Mean nearest-neighbour distance, minimum optical phonon frequency and maximum zone-centre phonon frequency without LO shift across crystals of three elements

What follows is a table of 18 crystals of three elements. The mean nearest-neighbour distance, minimum optical phonon frequency and maximum zone-centre phonon frequency without LO shift in it were calculated at the PET-OMAD-S level with UPET. Only the mean atomic mass is not a result of the calculations, since it is just the formula weight divided by the number of atoms.

```
crystal	mean nearest-neighbour distance (Å)	mean atomic mass (u)	min. optical phonon at Γ (cm⁻¹)	max. phonon at Γ, no LO shift (cm⁻¹)
Rb3I2Br (P4/mmm)	3.672	98.4	27.25	97.4
MgCdTe2 (P4/mmm)	2.977	98.0	26.42	162.5
NaZnSb (P4/nmm)	2.900	70.0	31.15	186.1
AgAuTe (Fddd)	2.675	144.1	-27.00	197.4
Mg5ZnTe6 (P31m)	2.722	79.4	35.62	255.7
TlPI4 (Cmmm)	2.850	123.8	-99.10	257.4
Li2InSn (Heusler)	2.910	61.9	81.96	294.9
In5Sb4P (R3m)	2.734	109.2	26.23	295.1
PdPtSi (half-Heusler)	2.450	109.9	183.50	326.0
CaAlGe (P-6m2)	2.712	46.6	53.97	373.7
ZrTiSi2 (P-6m2)	2.533	48.8	208.60	403.6
Bi2SeO2 (I4/mmm)	2.503	105.8	40.70	409.6
InAgO2 (R-3m)	2.093	63.7	79.84	593.5
Sc4InN5 (I4/mmm)	2.215	36.5	110.01	630.1
ScNbO4 (P-4m2)	2.005	33.6	-130.73	636.6
MgNiO3 (R-3)	1.889	26.2	260.27	667.5
WSnO5 (Pmc2_1)	1.854	54.6	54.81	1011.7
B4PN3 (P-43m)	1.663	14.5	467.46	1168.9
```

Of all the entries, B4PN3 has the smallest mean nearest-neighbour distance (1.663 Å), while Rb3I2Br has the largest (3.672 Å). On the whole, mean nearest-neighbour distance and maximum zone-centre phonon frequency without LO shift move in opposite directions here. Where the mean nearest-neighbour distance is larger, the maximum zone-centre phonon frequency without LO shift is usually lower. Compare Li2InSn with AgAuTe. Although Li2InSn has the larger mean nearest-neighbour distance, 2.910 Å against 2.675 Å, its maximum zone-centre phonon frequency without LO shift of 294.9 cm⁻¹ is higher than that of AgAuTe, 197.4 cm⁻¹. Keep in mind that a negative value among these phonon frequencies marks an imaginary frequency. When one shows up, the structure is not stable in this form.